Crystals that contain vanadium: degree of spin polarisation near the Fermi level, mean nearest-neighbour distance and maximum atomic spin moment

Calculations with PBEsol in the unnamed code supply the degree of spin polarisation near the Fermi level, mean nearest-neighbour distance and maximum atomic spin moment of 10 crystals that contain vanadium, which the following table sets side by side.

| crystal | degree of spin polarisation (%) | mean nearest-neighbour distance (Å) | max. spin moment of an atom (μB) |
|---|---|---|---|
| Ba2VFeO6 (Pmm2) | 39.8 | 2.03 | 2.9 |
| VCd3 (I4/mmm) | 32.9 | 2.96 | 2.6 |
| VBO3 (R-3c) | 100.0 | 1.51 | 1.6 |
| ScVSn2 (Pmn2_1) | 13.4 | 2.75 | 1.3 |
| LaYV2O6 (P-3m1) | 63.4 | 2.03 | 1.3 |
| NbVO4 (Cmmm) | 82.1 | 1.97 | 1.2 |
| VS2 (Imma) | 67.8 | 2.20 | 0.9 |
| HfVN2F2 (Pm) | 99.9 | 1.97 | 0.8 |
| VIrO4 (Cmmm) | 45.6 | 1.92 | 0.6 |
| ZrTi2VN4 (C2/m) | 2.3 | 2.07 | 0.6 |

Where the mean nearest-neighbour distance is larger, the degree of spin polarisation near the Fermi level tends to be lower. The trend does not hold for VS2 and Ba2VFeO6. The mean nearest-neighbour distance of VS2 (2.20 Å) exceeds that of Ba2VFeO6 (2.03 Å), while the degree of spin polarisation near the Fermi level of VS2 (67.8 %) is higher than the 39.8 % of Ba2VFeO6.